Using VASP 6.6.1 and the r2SCAN method, we computed the densities of states near the Fermi level for 9 crystals of three elements, and the table gathers them in one place. These calculations start from structures that had already been relaxed, using PBEsol rather than the method applied here. The mean atomic mass was not computed in the calculations but derived from the formula.

```
crystal	structure	mean atomic mass (u)	DOS within 0.2 eV of the Fermi level (states/eV per atom)
TiNbSi4	F222	42.2	0.241
Cu4SnN4	P-43m	47.7	0.689
Zr2NbN3	P-3m1	52.9	0.345
BaCuO2	Cmcm	58.2	0.167
Ti2BrN	P-6m2	47.4	0.462
MgNbO3	cubic perovskite	33.0	0.258
LaAgPb5	P4/mmm	183.3	0.425
Cu6SnPb	Pmm2	88.4	0.259
Hg4CI4	I4/mmm	146.9	0.327
```

Among these crystals, no consistent link between the density of states near the Fermi level and the mean atomic mass stands out. Of all the crystals in the table, Cu4SnN4 has the highest density of states near the Fermi level, at 0.689 states/eV per atom, and BaCuO2 has the lowest, at 0.167 states/eV per atom.